### Calculated minimum direct gaps for crystals of space group Pnma

The minimum direct gaps of 8 crystals of space group Pnma were calculated with TASK, using GPAW, and are given in the table. Geometries come from an earlier relaxation with r2SCAN. The mean atomic mass is fixed by the formula and is not a result of the runs.

| crystal | minimum direct gap (eV) | mean atomic mass (u) |
|---|---|---|
| ZnGeO3 | 3.4 | 37.2 |
| BaH2 | 5.0 | 46.4 |
| CsPbI3 | 3.8 | 144.2 |
| CaH2 | 5.2 | 14.0 |
| SrH2 | 5.6 | 29.9 |
| CuSbS2 | 1.3 | 62.4 |
| TlPbBr3 | 4.3 | 130.3 |
| MgH2 | 5.5 | 8.8 |

Minimum direct gap tends to be smaller where mean atomic mass is higher. Compare CsPbI3 and CuSbS2. CsPbI3 has a higher mean atomic mass (144.2 u vs 62.4 u), but its minimum direct gap is larger: 3.8 eV vs 1.3 eV. The minimum direct gap of SrH2, 5.6 eV, is the largest in the table. That of CuSbS2, 1.3 eV, is the smallest.